### Crystals of four elements: effective electron mass and estimated Vickers hardness

The table lists the effective electron mass and estimated Vickers hardness of 14 crystals of four elements, calculated with r2SCAN in the unnamed code.

\begin{tabular}{lrr}
\hline
crystal & electron mass (mₑ) & estimated Vickers hardness (GPa) \\
\hline
AlGaInP3 (P6\_3mc) & 0.323 & 6.8 \\
Al3Ga2InP6 (P31m) & 0.314 & 7.4 \\
AlGaInP3 (Cm) & 0.281 & 7.0 \\
Al4GaInN6 (Cm) & 0.272 & 16.5 \\
AlGaSbP (Pmm2) & 0.164 & 6.3 \\
Ga5AsP3N (Imm2) & 0.118 & 9.0 \\
AlIn2AsP2 (P3m1) & 0.097 & 5.5 \\
AlGaIn4N6 (P3m1) & 0.084 & 10.0 \\
GaInAsP (Pmm2) & 0.062 & 6.0 \\
AlGaInAs3 (P6\_3mc) & 0.061 & 5.7 \\
GaIn3SbP3 (R3m) & 0.054 & 5.1 \\
AlGa2In3As6 (P31m) & 0.046 & 5.3 \\
AlGaInSb3 (Cm) & 0.046 & 4.4 \\
In6SbAsP4 (C222) & 0.041 & 4.6 \\
\hline
\end{tabular}

A larger effective electron mass is, as a rule, accompanied by a higher estimated Vickers hardness. The tendency does not hold for AlGaInP3 (P6_3mc) and AlGaIn4N6. Although the effective electron mass of AlGaInP3 (P6_3mc), 0.323 mₑ, is larger than that of AlGaIn4N6, 0.084 mₑ, its estimated Vickers hardness of 6.8 GPa is lower than the 10.0 GPa of AlGaIn4N6. The 3 crystals that contain nitrogen have a mean estimated Vickers hardness of 11.8 GPa, the others one of 5.8 GPa. The highest estimated Vickers hardness in the table belongs to Al4GaInN6, at 16.5 GPa, and the lowest to AlGaInSb3, at 4.4 GPa.